**Calculated change in volume per atom and distance to the site's neighbours of point defects in crystals that contain germanium**

The change in volume per atom and distance to the site's neighbours of 7 point defects in crystals that contain germanium were computed with PBEsol. GPAW 26.7.0 was used for all runs, and the table shows the results.

```
crystal    crystal structure                                              defect  change in volume (%)  mean distance to neighbours (Å)
Si7Ge5                    Cm                                            14.3% Al                   2.1                            2.475
Ge3Sn                  P-6m2                                              25% Bi                   2.5                            2.809
GeO2                  P3_121                          Te-doped, cell of 27 atoms                   5.4                            1.965
SiGe3                  P-4m2                          Bi-doped, cell of 32 atoms                   3.3                            2.716
Si3Ge5Sn2                 Cm                          Ga-doped, cell of 30 atoms                   0.5                            2.449
Ge                  P6_3/mmc  6.25% Sb, +1.5% biaxial strain in the (0001) plane                   1.2                            2.651
SiGe                   P-3m1                          As-doped, cell of 32 atoms                   0.1                            2.441
```

No clear link between the distance to the site's neighbours and the change in volume per atom appears in these results.